**Gap between filled and empty levels, maximum shift of a host atom and outward shift of the neighbours for a set of point defects in crystals that contain titanium**

Calculations with VASP 6.6.1 at the PBE level furnish the gap between filled and empty levels, maximum shift of a host atom and outward shift of the neighbours of the 13 point defects in crystals that contain titanium collected in the following table.

| crystal | crystal structure | defect | gap between filled and empty levels (eV) | max. shift of a host atom (Å) | mean outward shift of neighbours (Å) |
|---|---|---|---|---|---|
| TiSi2O6 | C222 | O vacancy (next to 1 Si and 1 Ti), cell of 35 atoms | 2.5 | 0.34 | -0.26 |
| TiZn | CsCl type | Ti vacancy, cell of 31 atoms | 0.0 | 0.17 | -0.17 |
| TiSn3S8 | R-3m | Sn vacancy, cell of 23 atoms | 0.8 | 0.89 | -0.15 |
| TiPbSO2 | P4mm | Ti-on-Pb antisite, cell of 30 atoms | 0.0 | 0.15 | -0.12 |
| Ti2VGeO8 | Cmm2 | Ge-on-Ti antisite (site 2 of 2), cell of 24 atoms | 0.0 | 0.05 | -0.04 |
| Hf3TiSe8 | – | Se-on-Hf antisite, sheet, cell of 36 atoms | 0.4 | 0.06 | -0.03 |
| TiSn3Se2S6 | Cm | S-on-Se antisite (next to 3 Sn), cell of 24 atoms | 0.3 | 0.02 | -0.02 |
| Ti2NiPtSi2 | Pmc2_1 | Ti-on-Pt antisite, cell of 24 atoms | 0.0 | 0.09 | 0.00 |
| SrTiO3 | cubic perovskite | O vacancy, cell of 39 atoms | 0.0 | 0.11 | 0.08 |
| Mg2TiSiO6 | R3 | Mg vacancy (site 2 of 2), cell of 39 atoms | 0.0 | 0.18 | 0.10 |
| TiMnO3 | R-3 | Mn vacancy, cell of 39 atoms | 0.0 | 0.19 | 0.16 |
| TiFeO3 | R3c | Ti vacancy, cell of 39 atoms | 0.0 | 0.27 | 0.20 |
| Ti2MnNiO6 | R3 | Ti vacancy (3-fold site), cell of 39 atoms | 0.0 | 0.28 | 0.26 |

The extremes of maximum shift of a host atom are found in the Sn vacancy in TiSn3S8 (0.89 Å) and the S-on-Se antisite in TiSn3Se2S6 (0.02 Å). One looks in vain here for a systematic link between the gap between filled and empty levels and the maximum shift of a host atom.